The table below lists distance to the site's neighbours and gap between filled and empty levels for 6 gold-doped crystals that contain nitrogen. These are calculated values, obtained with r2SCAN+rVV10 using the unnamed plane-wave code.

| crystal | crystal structure | defect | mean distance to neighbours (Å) | gap between filled and empty levels (eV) |
|---|---|---|---|---|
| Hf3N4 | I-43d | Au-doped, cell of 28 atoms | 2.42 | 0.0 |
| GaN | zinc blende | Au-doped, cell of 32 atoms | 2.17 | 0.0 |
| Ge3N4 | P6_3/m | Au-doped, cell of 42 atoms | 2.08 | 0.6 |
| Si2N2O | Cmc2_1 | Au-doped, cell of 40 atoms | 2.05 | 0.8 |
| Si3N4 | P6_3/m | Au-doped, cell of 42 atoms | 2.04 | 0.4 |
| HgCN2 | P2_1/c | Au-doped, cell of 32 atoms | 1.98 | 0.0 |

For these crystals, knowing the distance to the site's neighbours does not help much in guessing the gap between filled and empty levels. A similar distance to the site's neighbours does not mean a similar gap between filled and empty levels. Au-doped Si2N2O has 2.05 Å and Au-doped Si3N4 has 2.04 Å, yet the gaps between filled and empty levels are 0.8 eV and 0.4 eV.